### Distance to the site's neighbours and substitution energy of zinc-doped crystals that contain tellurium

For 18 zinc-doped crystals that contain tellurium, the distance to the site's neighbours and substitution energy were computed at the PBEsol level in VASP 6.6.1 and are listed here.

```
crystal      crystal structure                                                              defect  mean distance to neighbours (Å)  substitution energy (eV)
MgCd5TeSe5                  Cm                                          Zn-doped, cell of 36 atoms                             2.48                     -0.08
Cd3TeSeS                  P3m1                                          Zn-doped, cell of 36 atoms                             2.48                      0.07
Mg2Cd4TeSe5               P3m1                                          Zn-doped, cell of 48 atoms                             2.54                      1.25
Mg3Te2Se                  Imm2                                          Zn-doped, cell of 30 atoms                             2.60                      0.98
Al7Te10                    R32                                          Zn-doped, cell of 34 atoms                             2.61                      0.59
AlGaAg2Te4                 I-4                                          Zn-doped, cell of 32 atoms                             2.62                      0.64
Ga2HgTe4                   I-4                                          Zn-doped, cell of 35 atoms                             2.62                      0.50
MgCdTe2                    R3m  Zn-doped, −2% biaxial strain in the (0001) plane, cell of 28 atoms                             2.64                      0.86
Cu3PTe4                  I-42m                                          Zn-doped, cell of 32 atoms                             2.64                     -0.21
CdCu2SnTe4               I-42m                                          Zn-doped, cell of 32 atoms                             2.65                     -0.37
HgCdTe2                   P3m1                                          Zn-doped, cell of 36 atoms                             2.66                     -0.44
GaAgTe2                  I-42d                                          Zn-doped, cell of 32 atoms                             2.66                      0.30
Cd2HgTe3                    Pm                                          Zn-doped, cell of 24 atoms                             2.67                      0.03
AlCuTe2                   R-3m                                          Zn-doped, cell of 28 atoms                             2.83                     -0.46
AgInTe2                   R-3m                                          Zn-doped, cell of 28 atoms                             2.88                      0.50
ScSbTe3                      –                                   Zn-doped, sheet, cell of 20 atoms                             3.22                      2.91
InMo3Te3                P6_3/m                                          Zn-doped, cell of 28 atoms                             3.44                      0.92
TlMo3Te3                P6_3/m                                          Zn-doped, cell of 28 atoms                             3.48                      1.06
```

Sorting the crystals by substitution energy did not bring the distance to the site's neighbours into any clear order. The mean substitution energy was -0.35 eV among the 3 crystals that contain copper and 0.67 eV among the rest.